## Electron affinity and ionisation energy for a set of sheets that contain germanium

For 10 sheets that contain germanium, the electron affinity and ionisation energy were calculated with HSE06@PBE using GPAW and are given below. Before the present calculations, all structures had been relaxed using rev-vdW-DF2.

| crystal | form | electron affinity (eV) | ionisation energy (eV) |
|---|---|---|---|
| Ge2NCl | 2 layers | 4.38 | 5.72 |
| Ge2Sb2S5 | single layer | 4.75 | 5.72 |
| GeSnSb4Te8 | 2 layers | 4.07 | 4.65 |
| GeSiO3 | 2 layers | 1.91 | 6.14 |
| GeSe | 4 layers | 3.51 | 4.82 |
| Ge6Sn2Se5S3 | single layer | 3.40 | 4.92 |
| GeBi2Te4 | parallel, Te over Bi | 4.02 | 5.10 |
| GeSnSeS | single layer | 3.56 | 5.03 |
| Ge2BrN | 2 layers | 4.13 | 5.48 |
| GePbS3 | single layer | 3.36 | 6.45 |

In the present data, the ionisation energy and the electron affinity are not related in any evident way.